# Results for crystals that contain cobalt: net spin moment per atom, volume per atom and formation energy

We calculated the net spin moment per atom, volume per atom and formation energy of 11 crystals that contain cobalt with PBE+U. The runs were done in VASP 6.6.1. The table below collects the results.

```
crystal	structure	net moment per atom (μB)	volume per atom (Å³)	formation energy (eV/atom)
Gd3Ga3CoPd2	P-6	2.43	19.72	-0.687
Cs3CoF5	P4/mbm	0.33	24.09	-2.699
Eu5Co2C6	R-3m	2.81	17.57	0.571
Eu2Al3Co14	R-3m	0.20	13.45	-0.049
AlTl2CoF7	Imma	0.00	15.31	-2.801
EuCo12C6	R-3m	0.13	9.69	0.094
CoSn2P2O10	P2_1/c	0.20	12.74	-2.295
Na2V3CoO8	R3c	0.00	11.78	-2.206
Cs2Ti2CoO6	C222_1	0.27	19.53	-2.735
KZn3CoF9	Cc	0.21	18.09	-2.576
Fe2CoBi3O9	C2/m	0.00	12.56	-1.582
```

A larger net spin moment per atom usually goes with a larger volume per atom in this set. An exception appears for Eu5Co2C6 and Cs3CoF5. Their net spin moments per atom are 2.81 μB and 0.33 μB, so the net spin moment per atom of Eu5Co2C6 is larger. Their volumes per atom are 17.57 Å³ and 24.09 Å³, so the volume per atom of Eu5Co2C6 is smaller.